What follows are calculated band gaps for 12 crystals that contain tin. I did the calculations in Quantum ESPRESSO 7.5 at the vdW-DF-cx level. Before these calculations I had relaxed the crystal structures with rev-vdW-DF2. I added the mean atomic mass for comparison, but it comes straight from the formula rather than from the calculations.

```
crystal             mean atomic mass (u)  band gap (eV)
Ca3SnCl8 (P3m1)                     43.5           2.58
VGeSnC (R3m)                        63.6           0.00
Ca3SnBr8 (P3m1)                     73.2           2.34
MoGeSnC (R3m)                       74.8           0.00
SnS (Pnma)                          75.4           0.79
GeSnSe2 (Pmc2_1)                    87.3           0.62
MoSn3Se8 (Pmm2)                     90.3           0.00
TiSnPbC (P3m1)                      96.4           0.00
PbSnS2 (Pmn2_1)                     97.5           0.98
Sn2TeSe (Pmc2_1)                   111.0           0.42
SnBi2Sb2Te7 (P3m1)                 139.4           0.17
SnBi4Te7 (P-3m1)                   154.0           0.32
```

As far as I can tell, knowing the mean atomic mass of a crystal in this set tells you little about its band gap. Among the 3 crystals that contain carbon, the mean band gap is 0.00 eV, compared with 0.91 eV for the remaining ones.